The table below lists the density, Young's modulus and maximum zone-centre phonon frequency without LO shift of 16 crystals of space group R3m, all calculated with PBE+D3(BJ) in the unnamed code.

```json
[
  {"crystal": "InSe", "density (g/cm³)": 5.49, "Young's modulus (GPa)": 37.91, "max. phonon at Γ, no LO shift (cm⁻¹)": 222.2},
  {"crystal": "GaInSeS", "density (g/cm³)": 4.86, "Young's modulus (GPa)": 45.72, "max. phonon at Γ, no LO shift (cm⁻¹)": 291.0},
  {"crystal": "InS", "density (g/cm³)": 4.65, "Young's modulus (GPa)": 42.38, "max. phonon at Γ, no LO shift (cm⁻¹)": 288.1},
  {"crystal": "TiGePTe2", "density (g/cm³)": 6.08, "Young's modulus (GPa)": 52.33, "max. phonon at Γ, no LO shift (cm⁻¹)": 291.4},
  {"crystal": "BiAsTe2Se", "density (g/cm³)": 7.23, "Young's modulus (GPa)": 66.76, "max. phonon at Γ, no LO shift (cm⁻¹)": 190.9},
  {"crystal": "La4Te3S3", "density (g/cm³)": 5.31, "Young's modulus (GPa)": 33.86, "max. phonon at Γ, no LO shift (cm⁻¹)": 242.5},
  {"crystal": "Zn2NCl", "density (g/cm³)": 4.53, "Young's modulus (GPa)": 47.06, "max. phonon at Γ, no LO shift (cm⁻¹)": 587.4},
  {"crystal": "Cd2AsCl", "density (g/cm³)": 4.77, "Young's modulus (GPa)": 18.87, "max. phonon at Γ, no LO shift (cm⁻¹)": 196.4},
  {"crystal": "GaInSe2", "density (g/cm³)": 5.32, "Young's modulus (GPa)": 43.30, "max. phonon at Γ, no LO shift (cm⁻¹)": 262.9},
  {"crystal": "KYI2F2", "density (g/cm³)": 4.28, "Young's modulus (GPa)": 20.06, "max. phonon at Γ, no LO shift (cm⁻¹)": 499.6},
  {"crystal": "Cd2PCl", "density (g/cm³)": 4.38, "Young's modulus (GPa)": 21.94, "max. phonon at Γ, no LO shift (cm⁻¹)": 296.1},
  {"crystal": "GaInS2", "density (g/cm³)": 4.36, "Young's modulus (GPa)": 48.40, "max. phonon at Γ, no LO shift (cm⁻¹)": 321.9},
  {"crystal": "BiSbTe2S", "density (g/cm³)": 6.92, "Young's modulus (GPa)": 59.87, "max. phonon at Γ, no LO shift (cm⁻¹)": 202.6},
  {"crystal": "ReSeS", "density (g/cm³)": 9.22, "Young's modulus (GPa)": 70.70, "max. phonon at Γ, no LO shift (cm⁻¹)": 355.7},
  {"crystal": "InTe", "density (g/cm³)": 5.72, "Young's modulus (GPa)": 34.40, "max. phonon at Γ, no LO shift (cm⁻¹)": 200.7},
  {"crystal": "MoSeS", "density (g/cm³)": 6.25, "Young's modulus (GPa)": 103.60, "max. phonon at Γ, no LO shift (cm⁻¹)": 437.2}
]
```

In general, the density and the Young's modulus go up together, although not in every case. La4Te3S3 and GaInS2 depart from this pattern. The density is higher for La4Te3S3 (5.31 g/cm³) than for GaInS2 (4.36 g/cm³), yet the Young's modulus of La4Te3S3, at 33.86 GPa, is lower than the 48.40 GPa found for GaInS2. In InS 42.38 GPa, InSe 37.91 GPa, InTe 34.40 GPa, only one element is replaced, each time by the one below it in the same group, and the Young's modulus keeps falling.